Using the unnamed code with r2SCAN+D3(BJ)-ATM, we calculated the gap between filled and empty levels, distance to the site's neighbours and change in volume per atom for 6 point defects in crystals that contain chlorine. The table shows what came out.

| crystal | crystal structure | defect | gap between filled and empty levels (eV) | mean distance to neighbours (Å) | change in volume (%) |
|---|---|---|---|---|---|
| AcCl3 | P6_3/m | 16.7% Sr | 0.00 | 3.04 | -0.1 |
| CaClF | P6_3/mmc | Sc-doped, cell of 24 atoms | 0.84 | 2.12 | -0.4 |
| LaClO | P4/nmm | S-doped, cell of 48 atoms | 0.87 | 3.47 | 0.2 |
| KClO3 | P2_1/m | Te-doped, cell of 40 atoms | 1.04 | 1.83 | 2.4 |
| K2PtCl4 | P4/mmm | Pd-doped, cell of 28 atoms | 1.68 | 2.32 | 0.1 |
| LiCl | rock salt | Ag-doped, cell of 54 atoms | 5.19 | 2.67 | 1.6 |

Of the crystals in the table, Te-doped KClO3 has the largest change in volume per atom, at 2.4 %, and Sc-doped CaClF has the smallest change in volume per atom, at -0.4 %. The gap between filled and empty levels and the change in volume per atom mostly rise together here. The tendency does not hold everywhere. Compare Sc-doped CaClF and AcCl3 with 16.7% Sr: the gap between filled and empty levels is 0.84 eV for Sc-doped CaClF and 0.00 eV for AcCl3 with 16.7% Sr, while the change in volume per atom is -0.4 % for Sc-doped CaClF and -0.1 % for AcCl3 with 16.7% Sr, so the change in volume per atom of Sc-doped CaClF is smaller.